Results for crystals of two elements: volume per atom and density

Calculated volume per atom and density for 12 crystals of two elements are given in the table. The calculations used OFR2 as implemented in VASP 6.6.1.

\begin{tabular}{lrrr}
\hline
crystal & structure & volume per atom (Å³) & density (g/cm³) \\
\hline
MoC & WC type & 10.3 & 8.68 \\
Ti3Au & Pm-3n & 16.2 & 8.75 \\
YPb3 & Cu3Au type & 27.8 & 10.62 \\
AlRh7 & Fm-3m & 13.5 & 11.48 \\
TiGe & NiAs type & 17.6 & 5.68 \\
MnNi3 & Cu3Au type & 10.9 & 8.80 \\
CaO & rock salt & 13.6 & 3.42 \\
TaNb5 & F-43m & 18.3 & 9.77 \\
NbN & WC type & 10.8 & 8.25 \\
HfTe & WC type & 22.9 & 11.12 \\
TiTe & WC type & 20.8 & 7.01 \\
ZrTe & WC type & 23.7 & 7.68 \\
\hline
\end{tabular}

Comparing the volume per atom with the density across the table, no consistent relation emerges. For reference, the relation used here is density = mean atomic mass / volume per atom, where a mass in u divided by a volume in Å³, multiplied by 1.6605, gives g/cm³. The density rises at every step of the series TiTe 7.01 g/cm³, ZrTe 7.68 g/cm³, HfTe 11.12 g/cm³, in which one element descends its group.